I ran r2SCAN calculations in GPAW 26.7.0 for 8 films with (001) faces. The table gives their electron affinity, band gap and ionisation energy. The crystal structures had been relaxed beforehand with PBE, a different method from the one used here.

| crystal | crystal structure | film | electron affinity (eV) | band gap (eV) | ionisation energy (eV) |
|---|---|---|---|---|---|
| KF(001) | rock salt | 13.6 Å | 0.384 | 5.97 | 6.351 |
| Rb5H4Cl(001) | I4/mmm | 9.3 Å | 0.567 | 3.13 | 3.693 |
| NaBr(001) | rock salt | 6.0 Å | 1.748 | 5.11 | 6.863 |
| ScN(001) | rock salt | 6.8 Å | 3.099 | 0.57 | 3.671 |
| Si(001) | diamond | 17.8 Å, H-capped | 3.882 | 1.12 | 5.006 |
| Hg(001) | – | 8 Å, Hg at the surface | 3.947 | 1.49 | 5.434 |
| AgBr(001) | rock salt | 11.7 Å | 4.294 | 1.49 | 5.784 |
| MgZnS2(001) | – | 10 Å, Zn at the surface | 5.146 | 0.75 | 5.895 |

The electron affinity ranges from 0.384 eV for KF(001) to 5.146 eV for MgZnS2(001). Crystals with a larger electron affinity mostly have a smaller band gap. It is a tendency, not a strict rule. AgBr(001) is one case that doesn't fit. Its electron affinity of 4.294 eV is larger than the 3.099 eV of ScN(001). Its band gap of 1.49 eV is larger than the 0.57 eV of ScN(001).